Here we have 10 point defects in crystals that contain aluminium, and for each one the table lists the outward shift of the neighbours and maximum shift of a host atom, all calculated with PBEsol in Quantum ESPRESSO.

```
crystal      crystal structure                                                                                              defect  mean outward shift of neighbours (Å)  max. shift of a host atom (Å)
Al2O3                     C2/m                                                           O vacancy (site 1 of 3), cell of 29 atoms                                  -0.1                           0.15
Sc3AlIn3N7                  Cm                                           N vacancy (next to 2 Al, 3 In and 1 Sc), cell of 27 atoms                                   0.0                           0.17
Nb3AlC2               P6_3/mmc                                                                 Nb-on-Al antisite, cell of 48 atoms                                   0.0                           0.07
TiNb2Al9                  C2/m                                                                        Nb vacancy, cell of 35 atoms                                   0.0                           0.16
La2AlFeO6                  R-3                                                                        Fe vacancy, cell of 39 atoms                                   0.1                           0.25
AlBN2                     P3m1                                                  N vacancy (next to 1 Al and 3 B), cell of 35 atoms                                   0.1                           0.39
TaNb3Al4O16               Immm                                                          Al vacancy (site 1 of 2), cell of 23 atoms                                   0.2                           0.33
InAlN2                    P3m1                                                          In vacancy (site 3 of 3), cell of 35 atoms                                   0.1                           0.24
Al2In2PN3                   Pm  Al-on-In antisite (next to 2 N and 2 P), −2.4% biaxial strain in the (001) plane, cell of 32 atoms                                  -0.2                           0.22
Al3InN4                   P3m1                                                           N vacancy (site 2 of 4), cell of 31 atoms                                   0.1                           0.25
```

Nothing in the table has a maximum shift of a host atom above that of the N vacancy in AlBN2, 0.39 Å, or below that of the Nb-on-Al antisite in Nb3AlC2, 0.07 Å. There's a trend here: go to a larger outward shift of the neighbours and the maximum shift of a host atom tends to be larger too. Take the Nb-on-Al antisite in Nb3AlC2 and the Al-on-In antisite in Al2In2PN3, though. The outward shift of the neighbours of the Nb-on-Al antisite in Nb3AlC2 is larger, 0.0 Å to -0.2 Å, but its maximum shift of a host atom, at 0.07 Å, is smaller than the 0.22 Å of the Al-on-In antisite in Al2In2PN3.